**Minimum direct gap and formation energy of crystals of four elements**

This table covers 9 crystals of four elements. It gives their minimum direct gap and formation energy, calculated with PBEsol. The program was Quantum ESPRESSO 7.5.

| crystal | structure | minimum direct gap (eV) | formation energy (eV/atom) |
|---|---|---|---|
| LiLaW2S8 | I-4 | 0.87 | −0.79 |
| MgCdSnS3 | P3m1 | 1.10 | −0.80 |
| BaSr2Ti3O9 | Cmmm | 2.02 | −3.26 |
| NaLaSn2O6 | P4/mmm | 2.19 | −2.16 |
| YAl2GaO6 | Cm | 3.29 | −2.83 |
| CaAlSbS | R3m | 1.59 | −0.97 |
| BaHf2PbO6 | Pm | 3.91 | −3.06 |
| Sc3Al3InN7 | I4mm | 0.31 | −1.35 |
| SrLaAlO4 | I4mm | 3.25 | −3.26 |

In most cases a larger minimum direct gap goes with a lower formation energy. This is a tendency, not a law. Compare YAl2GaO6 and BaSr2Ti3O9. The minimum direct gap of YAl2GaO6 is larger: 3.29 eV against 2.02 eV. But its formation energy is higher: −2.83 eV/atom against −3.26 eV/atom. Split the table. The 5 crystals that contain oxygen average −2.91 eV/atom in formation energy. The others average −0.98 eV/atom.